Results for crystals of space group Cmmm: volume per atom and density

Every value in the table below is a calculated one: VASP 6.6.1 was used with PBEsol to obtain the volume per atom and density of 13 crystals of space group Cmmm.

```
crystal,volume per atom (Å³),density (g/cm³)
PbBrCl,34.95,5.1
Nb2Te5,34.05,5.7
Li3SbTe4,24.71,5.5
Cd4TeSeS2,22.31,6.7
W2S3O3,18.72,5.7
AuPd3,15.14,14.2
TaAlCu,14.72,10.2
Al4CuPt2Ir,13.76,11.4
Ni3RuSi8,13.46,5.2
TiWC,12.54,10.8
MnCoF4,12.04,4.4
ZrHfTi2O8,11.44,6.0
HfNb7N8,10.60,9.2
```

At one end of the range is PbBrCl, whose volume per atom is largest in the table at 34.95 Å³, and at the other end is HfNb7N8, whose volume per atom is smallest, at 10.60 Å³. We looked for a connection between density and volume per atom in these data but found none that is clear. Density follows directly from two numbers: the mean atomic mass and the volume per atom. Dividing the first, in u, by the second, in Å³, and multiplying by 1.6605 gives g/cm³. It helps to split the table in two. Of the crystals, 3 contain tellurium, and their mean volume per atom is 27.02 Å³, whereas the other crystals have a mean of 15.74 Å³. PbBrCl and Ni3RuSi8 have nearly the same density, 5.1 g/cm³ and 5.2 g/cm³, but clearly different values of volume per atom: 34.95 Å³ and 13.46 Å³.